Calculations with MACE-MPA-0 in MACE were carried out for 8 crystals of space group Pmmm. The table gives the resulting density and mean nearest-neighbour distance. The mean atomic mass listed in the table is not a calculated result. It follows directly from the chemical formula.

```
crystal      density (g/cm³)  mean atomic mass (u)  mean nearest-neighbour distance (Å)
ScTaB4                 7.810                    45                               2.0142
YScB4                  4.484                    30                               2.0753
BaCaTiNbO6             5.242                    41                               2.1712
BaSrNbPbO6             6.481                    62                               2.2341
MgSnS2                 3.978                    52                               2.6850
Ti4TaAl9Mo2            5.319                    50                               2.7616
Mn2HgSn                9.747                   107                               2.8863
Cd2Pb2Te3Se            7.381                   138                               3.0876
```

On the whole, the mean nearest-neighbour distance is larger where the mean atomic mass is higher, though the tendency is not strict. Comparing BaSrNbPbO6 with Ti4TaAl9Mo2 gives a counterexample. The mean atomic mass is higher for BaSrNbPbO6 (62 u against 50 u), while the mean nearest-neighbour distance is smaller (2.2341 Å against 2.7616 Å). Cd2Pb2Te3Se shows the largest mean nearest-neighbour distance, 3.0876 Å, whereas ScTaB4 shows the smallest, 2.0142 Å.